### Crystals that contain caesium: minimum direct gap and effective hole mass

This table holds calculated minimum direct gap and effective hole mass for 7 crystals that contain caesium. The method was PBEsol, and the program GPAW 26.7.0. The mean atomic mass requires no calculation of the kind described here. It is fixed by the formula.

```
crystal,minimum direct gap (eV),hole mass (mₑ),mean atomic mass (u)
CsYS2 (R-3m),2.5,0.6,71
CsHgAs3O6 (R3),1.9,0.9,59
CsRbPtCl6 (F-43m),1.9,2.9,70
CsNaPb2Cl6 (P4/mmm),1.8,0.2,78
CsAu2Br3 (Cmcm),1.4,1.0,128
Cs2Mg2SbP (P4mm),1.0,0.6,78
CsSnAs (P6_3mc),0.5,0.3,109
```

- The minimum direct gap ranges from 0.5 eV for CsSnAs to 2.5 eV for CsYS2.
- As a tendency, the crystals whose minimum direct gap is larger show a lower mean atomic mass.
- Compared with CsHgAs3O6, CsYS2 has a larger minimum direct gap, 2.5 eV against 1.9 eV. Its mean atomic mass, however, is higher: 71 u against 59 u.